**Calculated maximum atomic spin moment, Debye temperature and volume per atom for crystals that contain manganese**

Collected here are 13 crystals that contain manganese together with their maximum atomic spin moment, Debye temperature and volume per atom, as calculated in the unnamed code with PBEsol.

```json
[
  {"crystal": "MnCd3Te4", "structure": "P-43m", "max. spin moment of an atom (μB)": 4.3, "elastic Debye temperature (K)": 159.64, "volume per atom (Å³)": 33.0},
  {"crystal": "K6MnCl8", "structure": "Fm-3m", "max. spin moment of an atom (μB)": 4.4, "elastic Debye temperature (K)": 229.94, "volume per atom (Å³)": 31.0},
  {"crystal": "MnSe", "structure": "Cmc2_1", "max. spin moment of an atom (μB)": 3.9, "elastic Debye temperature (K)": 178.48, "volume per atom (Å³)": 23.1},
  {"crystal": "MnS", "structure": "Cmc2_1", "max. spin moment of an atom (μB)": 3.7, "elastic Debye temperature (K)": 240.36, "volume per atom (Å³)": 19.3},
  {"crystal": "MnPd3", "structure": "Cu3Au type", "max. spin moment of an atom (μB)": 3.8, "elastic Debye temperature (K)": 353.01, "volume per atom (Å³)": 14.3},
  {"crystal": "Nb2Mn2O7", "structure": "C2/m", "max. spin moment of an atom (μB)": 3.9, "elastic Debye temperature (K)": 266.50, "volume per atom (Å³)": 13.8},
  {"crystal": "MnAlNiAu", "structure": "Pmmm", "max. spin moment of an atom (μB)": 3.1, "elastic Debye temperature (K)": 341.60, "volume per atom (Å³)": 13.3},
  {"crystal": "La2MnCdO6", "structure": "R-3", "max. spin moment of an atom (μB)": 2.5, "elastic Debye temperature (K)": 321.16, "volume per atom (Å³)": 12.7},
  {"crystal": "Mn4Co3Pd", "structure": "P4/mmm", "max. spin moment of an atom (μB)": 3.4, "elastic Debye temperature (K)": 487.15, "volume per atom (Å³)": 11.9},
  {"crystal": "Mn3Si", "structure": "P6_3/mmc", "max. spin moment of an atom (μB)": 1.3, "elastic Debye temperature (K)": 444.41, "volume per atom (Å³)": 10.9},
  {"crystal": "Mn3Fe6SiGe2", "structure": "Immm", "max. spin moment of an atom (μB)": 2.5, "elastic Debye temperature (K)": 442.56, "volume per atom (Å³)": 10.9},
  {"crystal": "MnFe3", "structure": "Fm-3m", "max. spin moment of an atom (μB)": 2.1, "elastic Debye temperature (K)": 530.97, "volume per atom (Å³)": 10.7},
  {"crystal": "MnNiC2O6", "structure": "R-3", "max. spin moment of an atom (μB)": 4.1, "elastic Debye temperature (K)": 584.24, "volume per atom (Å³)": 9.3}
]
```

- The Debye temperature ranges from 159.64 K for MnCd3Te4 up to 584.24 K for MnNiC2O6.
- The volume per atom and the Debye temperature largely run against each other: a larger volume per atom usually comes with a lower Debye temperature.
- Not every pair fits, however. Compared with La2MnCdO6, MnPd3 has the larger volume per atom, 14.3 Å³ against 12.7 Å³, and still its Debye temperature of 353.01 K is higher than the 321.16 K of La2MnCdO6.